The bulk modulus and mean nearest-neighbour distance given here for 8 crystals that contain cadmium came from bond-order calculations run in LAMMPS.

| crystal | structure | bulk modulus (GPa) | mean nearest-neighbour distance (Å) |
|---|---|---|---|
| CdTe | zinc blende | 37.0 | 2.81 |
| Cd4TeSe3 | P-43m | 41.8 | 2.65 |
| Cd2TeSe | Pmn2_1 | 43.4 | 2.66 |
| CdSe | zinc blende | 52.5 | 2.62 |
| Cd4Te3Se | P-43m | 40.4 | 2.71 |
| ZnCdTe2 | I-42d | 45.0 | 2.67 |
| CdTe | P3_121 | 35.4 | 2.85 |
| ZnCd7Te8 | P3m1 | 38.1 | 2.75 |

A larger mean nearest-neighbour distance tended to go with a lower bulk modulus in this table. Not every pair followed it. ZnCdTe2 had a larger mean nearest-neighbour distance than Cd4TeSe3 (2.67 Å against 2.65 Å), but a bulk modulus of 45.0 GPa, which was higher than the 41.8 GPa of Cd4TeSe3. The mean nearest-neighbour distance was largest for CdTe (P3_121) and smallest for CdSe, with values of 2.85 Å and 2.62 Å.